Point defects in crystals that contain scandium: maximum shift of a host atom and defect formation energy

Calculations with SevenNet-l3i5 in SevenNet provided the maximum shift of a host atom and defect formation energy of 9 point defects in crystals that contain scandium, which are summarized in the table below.

| crystal | crystal structure | defect | max. shift of a host atom (Å) | defect formation energy (eV) |
|---|---|---|---|---|
| Sc4In3N7 | C2/m | Sc-on-In antisite (site 2 of 2), cell of 28 atoms | 0.066 | -4.48 |
| YSc2Al3N6 | C2 | H interstitial, cell of 37 atoms | 0.289 | 1.07 |
| Ba2ScCuO4 | P4/mmm | Sc interstitial, cell of 33 atoms | 0.900 | 1.16 |
| YSc2InN4 | C2/m | N vacancy (next to 2 In, 3 Sc and 1 Y), cell of 31 atoms | 0.219 | 2.09 |
| Sc4AlIn2N7 | R3m | In vacancy (site 2 of 2), cell of 41 atoms | 0.189 | 2.26 |
| YScN2 | P4/mmm | N vacancy (next to 2 Sc and 4 Y), cell of 31 atoms | 0.170 | 2.90 |
| ScInCdO4 | R3m | Cd vacancy, cell of 27 atoms | 0.144 | 4.25 |
| Sc2GaInO6 | Cm | O vacancy (next to 2 Ga), cell of 29 atoms | 0.475 | 4.89 |
| ScZr2InN4 | R3m | In-on-Zr antisite (site 1 of 2), cell of 32 atoms | 0.100 | 4.96 |

In this table, the defect formation energy and the maximum shift of a host atom show no clear relation to each other. The defect formation energy is almost equal for the O vacancy in Sc2GaInO6 (4.89 eV) and the In-on-Zr antisite in ScZr2InN4 (4.96 eV), whereas the maximum shift of a host atom is 0.475 Å for the former and 0.100 Å for the latter.

Among these crystals, the Sc interstitial in Ba2ScCuO4 has the largest maximum shift of a host atom (0.900 Å), while the Sc-on-In antisite in Sc4In3N7 has the smallest (0.066 Å). The mean maximum shift of a host atom is 0.172 Å for the crystals outside the group of 3 that contain oxygen, and 0.506 Å within that group. Each defect is taken as neutral, and its energy is computed for atoms exchanged with the pure elements.